# Computed mean nearest-neighbour distance and work function for a set of single layers

The table below collects the mean nearest-neighbour distance and work function for 15 single layers. Every value comes from a PBEsol calculation carried out in Quantum ESPRESSO.

```
crystal,mean nearest-neighbour distance (Å),work function (eV)
RhO2,1.99,6.9
Ga,2.62,4.1
ZrMoS4,2.44,6.2
LaI2,3.32,3.9
W3Se4,2.54,4.5
Pt2WTe6,2.70,4.1
TaSnSeS3,2.48,5.3
Ta2TeS3,2.50,5.4
VF3,1.94,5.7
Sc4CCl4O,2.37,4.4
MoTeS,2.52,4.4
TiSe2,2.53,5.3
SnTeSe,2.85,5.1
TaMoTe4,2.73,5.0
GeSeS,2.46,5.7
```

Across the table, crystals with a larger mean nearest-neighbour distance tend to have a smaller work function, although the trend is not strict. An example that runs the other way is TiSe2, whose mean nearest-neighbour distance of 2.53 Å is larger than the 2.37 Å of Sc4CCl4O, while its work function, 5.3 eV, is larger than the 4.4 eV found for Sc4CCl4O. Of all entries, LaI2 has the largest mean nearest-neighbour distance, at 3.32 Å, while VF3 has the smallest mean nearest-neighbour distance, at 1.94 Å.